# Results for crystals of four elements: band gap and effective electron mass

This table collects our PW91 results for the band gap and effective electron mass of 9 crystals of four elements. We run all calculations in FLEUR. We relax the crystal structures with PBEsol before these calculations.

| crystal | band gap (eV) | electron mass (mₑ) |
|---|---|---|
| K2NbBiO6 (Fm-3m) | 0.47 | 0.25 |
| Cs2CdHgCl6 (Fm-3m) | 0.49 | 0.19 |
| Na2Sb2TeSe3 (Pm) | 0.69 | 0.16 |
| Na2Sb2Te3Se (Pm) | 0.72 | 0.15 |
| KCuAgI3 (Pmm2) | 1.61 | 0.21 |
| Mg2TaAlO6 (Fm-3m) | 1.75 | 0.32 |
| Sr2TiPbO6 (I4/m) | 1.76 | 0.40 |
| TaAlPb2O6 (Fm-3m) | 2.75 | 0.27 |
| LuYAl2O6 (Fm-3m) | 3.02 | 0.45 |

We see effective electron mass and band gap move together in most rows: a crystal with a larger effective electron mass usually has a larger band gap. K2NbBiO6 and Na2Sb2Te3Se go against this tendency. The effective electron mass of K2NbBiO6 is larger (0.25 mₑ against 0.15 mₑ), yet its band gap is smaller (0.47 eV against 0.72 eV).

With PW91, calculated band gaps tend to fall below measured values.